Using optB88-vdW in SIESTA 5.4.2, we calculated the electron affinity, band gap and ionisation energy of 9 films with (100) faces, and the results are listed below. Structure relaxation was done separately, with PBE, ahead of the calculations reported here.

| crystal | crystal structure | film | electron affinity (eV) | band gap (eV) | ionisation energy (eV) |
|---|---|---|---|---|---|
| HfO2(100) | P4_2/nmc | 10.8 Å | 2.3 | 3.816 | 6.1 |
| Si2CN4(100) | Aea2 | 5.5 Å | 3.0 | 3.533 | 6.6 |
| In2SbAs(100) | P-4m2 | 6.8 Å | 4.4 | 0.347 | 4.7 |
| HfGeO4(100) | Cmmm | 9.8 Å | 7.5 | 0.383 | 7.9 |
| BaLaGaO4(100) | I4mm | 6.0 Å | 2.9 | 1.108 | 4.0 |
| SiGeO4(100) | Cmmm | 12.3 Å | 5.9 | 2.303 | 8.2 |
| Cd5TeSe4(100) | I-4m2 | 4.5 Å | 3.8 | 1.786 | 5.6 |
| SrCaH4(100) | Pmn2_1 | 3.7 Å | 1.6 | 3.548 | 5.2 |
| NbVO4(100) | Imm2 | 4.0 Å | 4.0 | 0.277 | 4.3 |

The table spans band gap values from 0.277 eV for NbVO4(100) up to 3.816 eV for HfO2(100). On the whole, electron affinity and band gap pull in opposite directions here: where the electron affinity is larger, the band gap is usually smaller. Exceptions exist. Take HfGeO4(100): its electron affinity, 7.5 eV, is larger than that of NbVO4(100), 4.0 eV. Yet its band gap, 0.383 eV, is larger than that of NbVO4(100), 0.277 eV. Another pair that does not follow the trend is SiGeO4(100) and BaLaGaO4(100). The larger electron affinity belongs to SiGeO4(100), 5.9 eV against 2.9 eV, but SiGeO4(100) has the larger band gap, 2.303 eV against 1.108 eV.